The following table contains calculated values: the minimum direct gaps of 14 crystals that contain scandium, obtained with PBE in SIESTA 5.4.2. Structural relaxation was carried out beforehand, with r2SCAN. Of the quantities listed, only the mean atomic mass is obtained from the formula rather than from the calculations.

```
crystal             minimum direct gap (eV)  mean atomic mass (u)
LuScSi2O7 (C2)                          4.8                    35
ScSbO4 (I-4)                            3.8                    38
LaScAl2O6 (R32)                         3.8                    33
La3ScO6 (Cm)                            3.7                    56
La2ScAl3O9 (P-3m1)                      2.3                    37
ScNbO4 (Cmmm)                           2.2                    34
KScHf2O6 (P4/mmm)                       2.1                    54
Sc2InN3 (Immm)                          1.7                    41
Sc2AlIn2N5 (C2/m)                       1.6                    42
YSc2In2N5 (Imm2)                        1.0                    48
Sc4InBN6 (P3m1)                         1.0                    32
Ba2ScNbO6 (P4/mmm)                      0.7                    51
YScGa2N4 (P4mm)                         0.5                    41
Sc7InN8 (Cmmm)                          0.2                    34
```

In this table, the mean atomic mass and the minimum direct gap show no clear relation. Of the crystals listed, LuScSi2O7 has the largest minimum direct gap, 4.8 eV, and Sc7InN8 the smallest, 0.2 eV. The 8 crystals that contain oxygen have a mean minimum direct gap of 2.9 eV, while the others have one of 1.0 eV.